**Crystals of space group P4/nmm, calculated volume per atom and density**

The following table contains calculated volume per atom and density for 10 crystals of space group P4/nmm. The calculations used r2SCAN+rVV10 as implemented in VASP 6.6.1.

| crystal | volume per atom (Å³) | density (g/cm³) |
|---|---|---|
| TaRuN | 11.94 | 13.725 |
| CdPbO2 | 16.73 | 8.727 |
| HfSiS | 16.44 | 8.034 |
| CdSnO2 | 15.86 | 6.887 |
| InSb | 28.93 | 6.791 |
| CdGeO2 | 14.28 | 6.309 |
| CuO | 11.37 | 5.808 |
| GeO | 13.59 | 5.414 |
| SnS | 25.32 | 4.944 |
| CaClF | 16.85 | 3.105 |

In this table the density and the volume per atom show no clear relation. A crystal's density follows from two quantities, the mean atomic mass and the volume per atom, as their ratio. Taking the mass in u and the volume in Å³, a factor of 1.6605 yields g/cm³.